Crystals that contain nitrogen: calculated mean nearest-neighbour distance, density of states near the Fermi level, density and Fermi velocity

Calculations with PW91, run in SIESTA, gave the mean nearest-neighbour distance, density of states near the Fermi level, density and Fermi velocity of 15 crystals that contain nitrogen, which are listed in the table.

```
crystal          mean nearest-neighbour distance (Å)  DOS within 0.2 eV of the Fermi level (states/eV per atom)  density (g/cm³)  mean Fermi velocity (×10⁵ m/s)
In2SN (R-3m)                                  2.5432                                                      0.250             6.44                             9.2
Zr2CN (R-3m)                                  2.3263                                                      0.259             6.83                             8.0
ZrHfN2 (P-6m2)                                2.2858                                                      0.271            10.29                             4.7
ZrN (rock salt)                               2.3032                                                      0.335             7.15                            10.2
HfNbN2 (R-3m)                                 2.2378                                                      0.341            10.94                             8.2
TiTaCN (R3m)                                  2.1732                                                      0.344            10.01                             6.5
TiWCN (R3m)                                   2.1402                                                      0.349            10.44                             6.0
ZrNbN2 (R-3m)                                 2.2525                                                      0.371             7.66                             8.1
VN (NiAs type)                                2.0594                                                      0.392             6.25                             2.7
ZrNbN2 (P-6m2)                                2.2432                                                      0.392             7.68                             4.2
TiNbN2 (R-3m)                                 2.1524                                                      0.433             6.82                             7.1
WN (WC type)                                  2.2077                                                      0.519            15.75                             7.0
ZrMoN2 (R-3m)                                 2.2348                                                      0.555             7.98                             4.6
MgSiN2 (P-6m2)                                1.8861                                                      0.638             2.47                             2.1
TiTaN2 (Imm2)                                 2.1954                                                      0.681            10.22                             2.5
```

The highest Fermi velocity in the table was found for ZrN (10.2 ×10⁵ m/s), the lowest Fermi velocity for MgSiN2 (2.1 ×10⁵ m/s). The density of states near the Fermi level and the Fermi velocity mostly ran in opposite directions: crystals with a higher density of states near the Fermi level generally showed a lower Fermi velocity. ZrNbN2 (R-3m) did not follow this tendency. Its density of states near the Fermi level was higher than that of ZrHfN2 (0.371 states/eV per atom against 0.271 states/eV per atom), yet its Fermi velocity was higher, at 8.1 ×10⁵ m/s against 4.7 ×10⁵ m/s. The Fermi velocity increased step by step along TiNbN2 7.1 ×10⁵ m/s, ZrNbN2 (R-3m) 8.1 ×10⁵ m/s, HfNbN2 8.2 ×10⁵ m/s, where only one element changed, going down its group.